Here we give the elastic constant C33, volume per atom and formation energy of 18 crystals that contain thorium. The values come from PET-OMat-S calculations in UPET.

| crystal | C33 (GPa) | volume per atom (Å³) | formation energy (eV/atom) |
|---|---|---|---|
| ThPt5 (P6/mmm) | 338.4 | 18.744 | -0.828 |
| ThIn4C4 (I4/m) | 266.8 | 16.644 | 0.731 |
| ThRu2Si2 (I4/mmm) | 238.7 | 17.402 | -0.929 |
| ThFe2Si2 (I4/mmm) | 214.2 | 15.688 | -0.707 |
| ThAl8Pd4 (I4/mmm) | 212.0 | 16.696 | -0.692 |
| ThPt2Ge2 (P4/nmm) | 185.7 | 19.380 | -0.921 |
| ThCoSn (P-62m) | 171.8 | 21.247 | -0.535 |
| ThAl2Au2 (P4/nmm) | 166.6 | 20.381 | -0.728 |
| ThAl8Cu4 (I4/mmm) | 159.7 | 15.707 | -0.286 |
| ThFe2 (I4/mmm) | 147.8 | 19.299 | 0.330 |
| ThNiPb (P-62m) | 138.6 | 22.821 | -0.369 |
| Th5Sn3 (P6_3/mcm) | 123.4 | 31.269 | -0.482 |
| ThCu2 (P6/mmm) | 103.4 | 19.373 | -0.205 |
| ThAg2 (P6/mmm) | 100.2 | 23.229 | -0.178 |
| Th2Cu (I4/mcm) | 83.9 | 25.700 | -0.082 |
| ThInTe (P4/nmm) | 83.7 | 30.067 | -0.806 |
| Th2BiN2 (I4/mmm) | 80.1 | 23.653 | -1.541 |
| ThLaAg4 (P6/mmm) | 69.4 | 24.090 | -0.233 |

Crystals with a larger volume per atom mostly have a lower elastic constant C33. There are exceptions. Compare ThPt5 and ThAl8Cu4: volume per atom 18.744 Å³ and 15.707 Å³, elastic constant C33 338.4 GPa and 159.7 GPa. Here the crystal with the larger volume per atom has the higher elastic constant C33, against the trend.